Calculations with SCAN in VASP give the ionisation energy and effective electron mass shown here. The set holds 9 single layers.

```
crystal       ionisation energy (eV)  electron mass (mₑ)
Sb2Te3                           5.0               0.103
Bi2Sb2Te4SeS                     5.3               0.105
BiSbTe2Se                        5.3               0.103
BiSbTe2S                         5.3               0.106
GaN                              5.6               0.244
AlN                              5.6               0.532
BN                               6.0               0.934
PbBi2Se4                         6.1               0.124
BiSbS3                           6.5               0.161
```

- In most cases, the effective electron mass is larger when the ionisation energy is higher. This is a tendency, not a law.
- Not every crystal fits. PbBi2Se4 has a higher ionisation energy than AlN (6.1 eV against 5.6 eV), but a smaller effective electron mass (0.124 mₑ against 0.532 mₑ).
- This is not the only exception. BiSbS3 has a higher ionisation energy than BN, at 6.5 eV against 6.0 eV. But the effective electron mass of BiSbS3 is smaller than that of BN: 0.161 mₑ compared with 0.934 mₑ.
- The 3 crystals that contain nitrogen have a mean effective electron mass of 0.570 mₑ. The others average 0.117 mₑ.